**Computed formation energy, elastic constant C11, longitudinal speed of sound and elastic constant C44 for crystals that contain carbon**

Listed below are formation energy, elastic constant C11, longitudinal speed of sound and elastic constant C44 of 13 crystals that contain carbon. Every value was calculated with PET-OMat-S using UPET 0.3.1.

| crystal | structure | formation energy (eV/atom) | C11 (GPa) | longitudinal speed of sound (km/s) | C44 (GPa) |
|---|---|---|---|---|---|
| ScTl3C3 | P6_3/mmc | 1.049 | 174.86 | 3.7 | 27.42 |
| TiIn3C3 | P6_3/mmc | 0.749 | 189.10 | 4.6 | 21.36 |
| TaRuCN | P3m1 | −0.086 | 311.53 | 5.1 | 24.91 |
| Hf3W3CN5 | P3m1 | −0.796 | 423.52 | 5.6 | 172.41 |
| LuFe2B2C | I4/mmm | −0.409 | 268.05 | 5.9 | 55.51 |
| TiAlWC | P-3m1 | −0.405 | 286.59 | 6.1 | 117.93 |
| TaNbMoC2 | R3m | −0.460 | 459.28 | 6.4 | 105.11 |
| Zr2Hf2C3N | R-3m | −1.215 | 450.86 | 6.8 | 170.68 |
| Ti2TaC2N | P-3m1 | −1.136 | 481.60 | 7.6 | 180.80 |
| Zr5CN4 | I4/m | −1.666 | 451.07 | 7.7 | 120.20 |
| Ti6CrAlC4 | P-6m2 | −0.655 | 337.24 | 8.3 | 90.00 |
| HfTi6C7 | R-3m | −0.864 | 450.90 | 8.6 | 167.67 |
| CrMoC2 | P6_3/mmc | −0.018 | 583.70 | 9.4 | 280.12 |

With 583.70 GPa, CrMoC2 has the highest elastic constant C11 in the table, while ScTl3C3 has the lowest, 174.86 GPa. On the whole, the crystals with a higher elastic constant C11 are also those with a higher elastic constant C44, with some exceptions. TaNbMoC2 runs against this: its elastic constant C11 is higher than that of Hf3W3CN5 (459.28 GPa against 423.52 GPa), yet its elastic constant C44, 105.11 GPa, is lower than the 172.41 GPa of Hf3W3CN5. In TaRuCN versus LuFe2B2C the tendency breaks down too. Although TaRuCN has the higher elastic constant C11, at 311.53 GPa against 268.05 GPa, the elastic constant C44 of TaRuCN (24.91 GPa) is lower than that of LuFe2B2C (55.51 GPa).